In the table below, 9 crystals of four elements are listed together with their effective electron masses, which were calculated with rVV10 using Quantum ESPRESSO 7.5. The geometries were taken from an earlier relaxation with PBEsol. The values of the mean atomic mass follow directly from the chemical formula and are not calculated results.

| crystal | structure | mean atomic mass (u) | electron mass (mₑ) |
|---|---|---|---|
| Y4ScInN6 | P-6m2 | 49.95 | 0.288 |
| YScGa2N4 | R-3m | 41.17 | 0.457 |
| Ti2SiPbO8 | P3m1 | 38.25 | 0.783 |
| ScAl2InN4 | P-42m | 33.72 | 0.269 |
| YScAl2N4 | R-3m | 30.48 | 0.345 |
| YScAl2N4 | P-42m | 30.48 | 0.417 |
| SiGeN2O | Cc | 28.95 | 0.412 |
| ScAl2GaN4 | P-42m | 28.08 | 0.301 |
| LiBePS4 | I-4 | 25.02 | 1.284 |

The effective electron mass ranges from 0.269 mₑ for ScAl2InN4 to 1.284 mₑ for LiBePS4. No consistent connection is found between the mean atomic mass and the effective electron mass of the crystals listed. Taken together, the 6 crystals that contain scandium give a mean effective electron mass of 0.346 mₑ, the remaining ones a mean of 0.826 mₑ.

Whether each of these crystals can actually be made is not established by such calculations. Some are known only on paper.